The table lists work function and density of states near the Fermi level for 17 films with (11-20) faces, calculated with LDA in VASP 6.6.1. Before these calculations, each structure was relaxed with r2SCAN.

| crystal | crystal structure | film | work function (eV) | DOS within 0.2 eV of the Fermi level (states/eV per atom) |
|---|---|---|---|---|
| NbWCN(11-20) | P3m1 | 8.7 Å | 4.62 | 0.518 |
| CuAuSn2(11-20) | P312 | 11.0 Å | 4.55 | 0.440 |
| Si3Ge2C(11-20) | P3m1 | 7.3 Å | 4.90 | 0.189 |
| LiMoC2(11-20) | R-3m | 4.6 Å | 5.02 | 0.495 |
| Si4C(11-20) | R3m | 7.0 Å | 5.07 | 0.173 |
| ZrBeB(11-20) | P-6m2 | 8.5 Å | 3.97 | 0.490 |
| VGe2(11-20) | P6_222 | 6.3 Å | 4.42 | 0.656 |
| Nb2PC(11-20) | P6_3/mmc | 8.2 Å | 4.42 | 0.648 |
| CdSnAs2(11-20) | R-3m | 8.0 Å | 4.92 | 0.445 |
| CuAuSnBi(11-20) | P3m1 | 4.4 Å | 4.56 | 0.493 |
| CaSiGe(11-20) | R3m | 5.8 Å | 3.80 | 0.792 |
| NiCuSb2(11-20) | P-3m1 | 8.1 Å | 4.78 | 0.435 |
| Si3Ge3Sn2C2(11-20) | R3m | 7.5 Å | 4.66 | 0.281 |
| MoSiC2(11-20) | P3m1 | 6.2 Å | 4.86 | 0.340 |
| HfWC(11-20) | P3m1 | 7.7 Å | 3.78 | 0.711 |
| ZrTiN2(11-20) | P-6m2 | 9.1 Å | 3.80 | 0.499 |
| MoN(11-20) | WC type | 10.0 Å | 4.63 | 0.561 |

The work function is largest for Si4C(11-20) (5.07 eV) and smallest for HfWC(11-20) (3.78 eV). Crystals with a larger work function mostly have a lower density of states near the Fermi level. Compared with Si3Ge3Sn2C2(11-20), LiMoC2(11-20) has the larger work function (5.02 eV against 4.66 eV), yet its density of states near the Fermi level of 0.495 states/eV per atom is higher than the 0.281 states/eV per atom of Si3Ge3Sn2C2(11-20). Mean work function: 4.84 eV for the 3 crystals that contain molybdenum, 4.45 eV for the rest. The work function hardly separates LiMoC2(11-20) (5.02 eV) from Si4C(11-20) (5.07 eV), while the density of states near the Fermi level does, at 0.495 states/eV per atom and 0.173 states/eV per atom.